**C-axis product of resistivity and mean free path, elastic constant C12, c-axis Drude plasma energy and shear modulus of crystals of space group P4/mmm**

Each of the 16 crystals of space group P4/mmm in this table has its c-axis product of resistivity and mean free path, elastic constant C12, c-axis Drude plasma energy and shear modulus given, calculated with PBEsol in the unnamed plane-wave code.

```
crystal	c-axis product of resistivity and mean free path (×10⁻¹⁶ Ω m²)	C12 (GPa)	c-axis Drude plasma energy (eV)	shear modulus (GPa)
TiTaCN	6.9	248.38	7.507	205.2
W3Mo	7.6	230.06	7.711	148.9
CuIr2W	8.5	134.63	6.109	140.4
AlRu2Mo3	22.7	81.72	3.450	117.6
AlRu3Mo2	12.0	134.08	4.859	115.2
NbRuMo2	6.2	195.92	6.212	94.2
NbGaCo2	9.0	156.07	5.224	90.7
TiTa2Ru3	6.1	167.99	5.804	90.5
AlMo3	6.5	176.01	5.770	77.4
NbPtMo2	5.0	259.52	7.529	76.2
Ti3Al2W	28.0	127.31	2.067	65.9
ZrTaAl2	11.6	62.54	5.382	64.9
NiRuSi4	19.5	120.47	4.383	49.2
Pd4SiGe	6.8	175.42	8.407	47.9
Sc2GaCu	11.3	29.64	4.311	46.0
Ti2CuRh	11.8	164.32	3.164	40.4
```

The elastic constant C12 ranges from 29.64 GPa for Sc2GaCu up to 259.52 GPa for NbPtMo2. Crystals with a larger c-axis product of resistivity and mean free path mostly have a lower elastic constant C12. Compare TiTaCN and TiTa2Ru3. The c-axis product of resistivity and mean free path of TiTaCN is larger, 6.9 ×10⁻¹⁶ Ω m² against 6.1 ×10⁻¹⁶ Ω m², but its elastic constant C12 is higher: 248.38 GPa against 167.99 GPa. A further exception is Ti3Al2W compared with Sc2GaCu. By c-axis product of resistivity and mean free path, Ti3Al2W comes out ahead with 28.0 ×10⁻¹⁶ Ω m² against 11.3 ×10⁻¹⁶ Ω m². Its elastic constant C12 is nonetheless higher, 127.31 GPa against 29.64 GPa. Same c-axis product of resistivity and mean free path within a small margin, 11.6 ×10⁻¹⁶ Ω m² for ZrTaAl2 and 11.8 ×10⁻¹⁶ Ω m² for Ti2CuRh, but a clear gap in elastic constant C12: 62.54 GPa and 164.32 GPa.